### Comparison of films with (110) faces by calculated density of states near the Fermi level and net spin moment per atom

For 7 films with (110) faces, the density of states near the Fermi level and net spin moment per atom were calculated with r2SCAN using the unnamed plane-wave code, and the results are given in the table.

<table>
<tr><th>crystal</th><th>crystal structure</th><th>film</th><th>DOS within 0.2 eV of the Fermi level (states/eV per atom)</th><th>net moment per atom (μB)</th></tr>
<tr><td>FeRu2Pb(110)</td><td>Heusler</td><td>8.8 Å</td><td>0.7</td><td>1.18</td></tr>
<tr><td>La3Ce2C10(110)</td><td>–</td><td>14 Å, Ce at the surface</td><td>0.4</td><td>0.14</td></tr>
<tr><td>TaAlCo2(110)</td><td>Heusler</td><td>8.3 Å</td><td>0.6</td><td>0.35</td></tr>
<tr><td>MnRhSb(110)</td><td>half-Heusler</td><td>4.2 Å</td><td>0.6</td><td>1.42</td></tr>
<tr><td>MnAlCo2(110)</td><td>Heusler</td><td>8.0 Å</td><td>0.5</td><td>1.35</td></tr>
<tr><td>Al5Co4Pt(110)</td><td>P4/mmm</td><td>5.9 Å</td><td>0.5</td><td>0.33</td></tr>
<tr><td>FeNi(110)</td><td>P4/mmm</td><td>8.7 Å</td><td>0.8</td><td>1.83</td></tr>
</table>

Crystals with a larger net spin moment per atom tend to have a higher density of states near the Fermi level as well. The tendency does not hold for MnAlCo2(110) and TaAlCo2(110). With a net spin moment per atom of 1.35 μB, MnAlCo2(110) exceeds TaAlCo2(110) (0.35 μB), but its density of states near the Fermi level, 0.5 states/eV per atom, is lower than that of TaAlCo2(110), 0.6 states/eV per atom. The net spin moment per atom is largest for FeNi(110) (1.83 μB) and smallest for La3Ce2C10(110) (0.14 μB).